This page gathers elastic constant C11, bulk modulus and minimum optical phonon frequency for 8 crystals of two elements. None of these numbers are measured. They come from SevenNet-0 calculations run in SevenNet. The mean atomic mass in the table is not a calculated result. It follows directly from the formula.

```
crystal,structure,mean atomic mass (u),C11 (GPa),bulk modulus (GPa),min. optical phonon at Γ (cm⁻¹)
Ge11Sn,P3m1,76.5,54.85,42,19.4
Ge9Pb,R3m,86.1,49.54,40,20.3
Ba4Sb3,I-43d,130.7,41.93,24,29.6
Hf5Cd,P-62m,167.5,102.47,95,41.3
PdPt,P4/mmm,150.8,300.56,185,77.6
Ta5C6,P6_3/mcm,88.8,391.00,256,88.1
Zn3O4,Fd-3m,37.2,175.54,147,91.5
TaAl,P4/mmm,104.0,209.08,184,244.8
```

If you compare pairs of crystals, the one with the higher minimum optical phonon frequency mostly also has the higher bulk modulus. Compare Ba4Sb3 with Ge11Sn: Ba4Sb3 has a higher minimum optical phonon frequency (29.6 cm⁻¹ versus 19.4 cm⁻¹), and still its bulk modulus of 24 GPa is lower than the 42 GPa of Ge11Sn.